The table lists mean nearest-neighbour distance, minimum direct gap, surface energy and electron affinity for 9 films that contain titanium, calculated with PBEsol in Quantum ESPRESSO 7.5.

```
crystal           crystal structure   film  mean nearest-neighbour distance (Å)  minimum direct gap (eV)  surface energy (J/m²)  electron affinity (eV)
TiSiC2(11-20)                  P3m1  4.9 Å                                 1.87                     0.55                    2.2                   3.869
MgTiIn2N4(11-20)              P-6m2  3.5 Å                                 1.97                     0.70                    1.4                   3.535
Li2TiO3(010)                   Immm  5.9 Å                                 1.92                     1.53                    1.0                   3.751
TiSiO4(100)                  Pmn2_1  7.0 Å                                 1.74                     1.58                    1.9                   4.325
TiO2(110)                  I4_1/amd  4.0 Å                                 1.82                     1.88                    1.6                   4.145
Sr2HfTiO6(100)                 I4/m  8.4 Å                                 2.04                     3.02                    1.2                   3.134
HfTiO4(110)                I4_1/amd  4.8 Å                                 1.88                     3.21                    1.0                   4.378
La2MgTiO6(11-20)                R-3  8.4 Å                                 2.01                     3.27                    1.1                   2.816
ZrTiO4(010)                      Pc  9.9 Å                                 1.89                     3.69                    0.9                   3.973
```

On the whole, the mean nearest-neighbour distance is smaller for crystals whose electron affinity is larger. The tendency fails for HfTiO4(110) compared with TiO2(110). Its electron affinity is larger (4.378 eV against 4.145 eV), but its mean nearest-neighbour distance is larger (1.88 Å against 1.82 Å). Sr2HfTiO6(100) has the largest mean nearest-neighbour distance in the table (2.04 Å), and TiSiO4(100) has the smallest mean nearest-neighbour distance (1.74 Å).